For 6 films with (010) faces that contain oxygen, we calculated the surface energy, band gap, ionisation energy and electron affinity with PBEsol, using GPAW, and the results are collected in the table below.

```json
[
  {"crystal": "Ca2CuO3(010)", "crystal structure": "Immm", "film": "7.6 Å", "surface energy (J/m²)": 1.15, "band gap (eV)": 0.623, "ionisation energy (eV)": 4.081, "electron affinity (eV)": 3.5},
  {"crystal": "Ti2N2O(010)", "crystal structure": "Cmc2_1", "film": "9.0 Å", "surface energy (J/m²)": 1.42, "band gap (eV)": 2.065, "ionisation energy (eV)": 4.697, "electron affinity (eV)": 2.6},
  {"crystal": "Bi2O3(010)", "crystal structure": "P2_1/c", "film": "12.1 Å", "surface energy (J/m²)": 0.33, "band gap (eV)": 2.092, "ionisation energy (eV)": 5.073, "electron affinity (eV)": 3.0},
  {"crystal": "Hf2In2O7(010)", "crystal structure": "C2/m", "film": "4.5 Å", "surface energy (J/m²)": 0.94, "band gap (eV)": 2.520, "ionisation energy (eV)": 6.592, "electron affinity (eV)": 4.1},
  {"crystal": "PbCO3(010)", "crystal structure": "Pnma", "film": "10.3 Å", "surface energy (J/m²)": 0.37, "band gap (eV)": 3.404, "ionisation energy (eV)": 6.802, "electron affinity (eV)": 3.4},
  {"crystal": "LuTaO4(010)", "crystal structure": "P2/c", "film": "10.8 Å", "surface energy (J/m²)": 0.73, "band gap (eV)": 4.072, "ionisation energy (eV)": 7.718, "electron affinity (eV)": 3.6}
]
```

The largest band gap in the table belongs to LuTaO4(010) (4.072 eV), and the smallest belongs to Ca2CuO3(010) (0.623 eV). The ranking by band gap and the ranking by ionisation energy coincide for every crystal in the table.